# Table: mean nearest-neighbour distance, Young's modulus and formation energy of crystals that contain zirconium

This table holds mean nearest-neighbour distance, Young's modulus and formation energy of 6 crystals that contain zirconium, each computed with PET-OMat-S using UPET 0.3.1.

```
crystal      structure  mean nearest-neighbour distance (Å)  Young's modulus (GPa)  formation energy (eV/atom)
ZrNi2IrSi4          Pm                                2.379                    157                       -0.53
ZrHfTiPdSi4         Pm                                2.530                    127                       -0.63
ZrNb3Si4            Pm                                2.540                    256                       -0.66
Zr3HfC4          Pm-3m                                2.347                    385                       -0.94
Zr2Ta3CrN6        P3m1                                2.208                    352                       -1.00
ZrV3N4            Cmmm                                2.097                    355                       -1.15
```

The formation energy spans -1.15 eV/atom (ZrV3N4) to -0.53 eV/atom (ZrNi2IrSi4). The mean nearest-neighbour distance and the formation energy tend to rise together, with some exceptions. The comparison between ZrNb3Si4 and ZrNi2IrSi4 breaks the pattern. The mean nearest-neighbour distance is 2.540 Å for ZrNb3Si4 and 2.379 Å for ZrNi2IrSi4, but the formation energy of ZrNb3Si4, -0.66 eV/atom, is lower than the -0.53 eV/atom found for ZrNi2IrSi4. Mean formation energy: -0.61 eV/atom for the 3 crystals that contain silicon, -1.03 eV/atom for the rest.